**Substitution energy, distance to the site's neighbours and change in volume per atom for a set of nickel-doped crystals**

The following table collects calculated values of the substitution energy, distance to the site's neighbours and change in volume per atom for 9 nickel-doped crystals. Each value was obtained with r2SCAN, as implemented in the unnamed code.

| crystal | crystal structure | defect | substitution energy (eV) | mean distance to neighbours (Å) | change in volume (%) |
|---|---|---|---|---|---|
| Cu3Ge | P6_3/mmc | Ni-doped, cell of 24 atoms | -0.28 | 2.58 | -0.7 |
| Co2PdPtSi4 | Pm | Ni-doped, cell of 32 atoms | 0.02 | 2.52 | 0.2 |
| AlN | zinc blende | Ni-doped, cell of 54 atoms | 4.92 | 1.94 | 0.2 |
| PtMo3 | Pm-3n | Ni-doped, cell of 32 atoms | 0.59 | 2.72 | -0.9 |
| SnS | Pnma | Ni-doped, cell of 32 atoms | 1.03 | 2.22 | -0.7 |
| Ta2Si | I4/mcm | Ni-doped, cell of 24 atoms | 0.38 | 2.58 | -0.4 |
| Sb | R-3m | Ni-doped, cell of 32 atoms | 1.27 | 2.78 | -3.3 |
| MgO | rock salt | Ni-doped, cell of 54 atoms | 3.57 | 2.11 | -0.1 |
| GaN | wurtzite | Ni-doped, cell of 36 atoms | 2.95 | 1.94 | -0.2 |

Where the distance to the site's neighbours is larger, the change in volume per atom is mostly smaller. The tendency does not hold for Ni-doped Co2PdPtSi4 and Ni-doped GaN. Of the two, Ni-doped Co2PdPtSi4 has the larger distance to the site's neighbours, at 2.52 Å compared with 1.94 Å. Its change in volume per atom, however, is larger: 0.2 % compared with -0.2 %. Only neutral defects are considered. The energies assume that atoms are exchanged with the pure elements.